We look at 18 crystals of space group R-3m in this table. The columns hold the Grüneisen parameter and elastic constant C12. Every value was calculated with UPET 0.3.1 using PET-OMAD-S.

```
crystal  Grüneisen parameter at 300 K  C12 (GPa)
AgSbTe2                           2.9      37.31
AgInTe2                           2.2      38.04
YOF                               2.1      95.49
TlSbTe2                           2.0      19.47
LiBiSe2                           1.6      24.80
Ba2SbCl                           1.6      21.52
CaMgO2                            1.6      79.18
LiCoO2                            1.5     105.50
RbScSe2                           1.5      23.00
Li3In2                            1.4      18.49
GaInO2                            1.3      86.45
Sr2IN                             1.3      25.29
CaGe2                             1.2      27.48
K4ZnAs2                           1.2       9.34
GaCuO2                            1.1      87.75
CsYS2                             1.0      21.41
BaHgO2                            0.8      30.01
Bi4S3                             0.7      32.40
```

Look at the elastic constant C12 and Grüneisen parameter columns side by side. No clear trend appears in this set. Look at the 3 crystals that contain tellurium. On average their Grüneisen parameter is 2.4. For all the others it is 1.3.